## Calculated mean nearest-neighbour distance and density of states near the Fermi level of films with (110) faces that contain nickel

Values of mean nearest-neighbour distance and density of states near the Fermi level are given for 8 films with (110) faces that contain nickel. All were obtained from LDA calculations performed with CP2K.

\begin{tabular}{lrrrr}
\hline
crystal & crystal structure & film & mean nearest-neighbour distance (Å) & DOS within 0.2 eV of the Fermi level (states/eV per atom) \\
\hline
MgNi(110) & CsCl type & 10.6 Å & 2.5329 & 0.507 \\
CoNiMo2(110) & Pmmm & 6.5 Å & 2.5197 & 1.262 \\
NiSn(110) & Pnma & 9.6 Å & 2.4594 & 0.507 \\
AlNi(110) & CsCl type & 4.0 Å & 2.4242 & 0.659 \\
VNi2(110) & Immm & 10.2 Å & 2.4060 & 0.875 \\
Al2Ni3Cu(110) & – & 12 Å, Cu at the surface & 2.3750 & 0.516 \\
Al5Ni2(110) & – & 10 Å, Ni at the surface & 2.3745 & 0.487 \\
CoNiSi4(110) & I4\_1/amd & 5.7 Å & 2.2705 & 0.557 \\
\hline
\end{tabular}

Among the crystals listed, the density of states near the Fermi level gives no clear indication of the mean nearest-neighbour distance. The density of states near the Fermi level ranges from 0.487 states/eV per atom for Al5Ni2(110) to 1.262 states/eV per atom for CoNiMo2(110).